Using UPET 0.3.1 with PET-OMat-S+D3(BJ), the transverse speed of sound and minimum optical phonon frequency were computed for 13 crystals of space group I-4m2. The table below summarises the results.

```
crystal     transverse speed of sound (km/s)  min. optical phonon at Γ (cm⁻¹)
NbAlO4                                   3.8                           167.68
Al2GaP2N                                 4.2                           103.96
Al2BAsP2                                 4.1                            94.76
Al5As2P3                                 3.8                            77.44
Al2GaSbP2                                3.1                            69.80
Al6GaAs7                                 3.2                            51.91
MgZn2Te2Se                               1.9                            44.11
AlIn4As5                                 2.3                            42.45
Zn2CdTe2Se                               2.0                            41.73
Zn5Te3Se2                                2.1                            40.93
CdHg4Te5                                 1.4                            20.87
ZnHg2Se3                                 1.5                            19.01
Hg5TeSe4                                 1.3                            14.58
```

The table showed a tendency for the transverse speed of sound to be higher in crystals where the minimum optical phonon frequency was higher. Compared with Zn5Te3Se2, MgZn2Te2Se had a higher minimum optical phonon frequency, 44.11 cm⁻¹ against 40.93 cm⁻¹, and yet a lower transverse speed of sound, 1.9 km/s against 2.1 km/s, contrary to the tendency.